Calculated minimum direct gaps for crystals of three elements

For 13 crystals of three elements, the minimum direct gaps were computed at the r2SCAN level with VASP. The values are given in the table. Structural relaxation had been performed beforehand with PBEsol. The column for mean atomic mass followed from the composition alone and did not depend on the calculations.

| crystal | structure | minimum direct gap (eV) | mean atomic mass (u) |
|---|---|---|---|
| Al7GaN8 | P4/mmm | 4.0 | 23 |
| HfSi3O8 | R3m | 5.0 | 33 |
| Al3GaS6 | Cm | 2.3 | 34 |
| CaZrO3 | P4mm | 4.4 | 36 |
| V2Te2O9 | Fdd2 | 2.3 | 39 |
| Ga2InN3 | Cm | 1.1 | 49 |
| LaGaO3 | R-3c | 4.6 | 51 |
| ZrHfO4 | P4/mmm | 4.0 | 56 |
| ZrHfS4 | P2_1/m | 1.3 | 66 |
| Mg4Te3Se | P-6m2 | 2.2 | 70 |
| Bi2SeO2 | I4/mmm | 1.9 | 106 |
| Cd2TeSe | P-4m2 | 1.0 | 108 |
| Pb2SeS | P4/nmm | 0.5 | 131 |

Among these crystals, the minimum direct gap was largest for HfSi3O8, with 5.0 eV, and smallest for Pb2SeS, with 0.5 eV. The data showed a general tendency for the mean atomic mass to be lower where the minimum direct gap was larger. One deviation concerned LaGaO3 and Al3GaS6. Although LaGaO3 had the larger minimum direct gap, with 4.6 eV against 2.3 eV, its mean atomic mass (51 u) was higher than that of Al3GaS6 (34 u). The 6 crystals that contain oxygen had a mean minimum direct gap of 3.7 eV, compared with 1.8 eV for the others.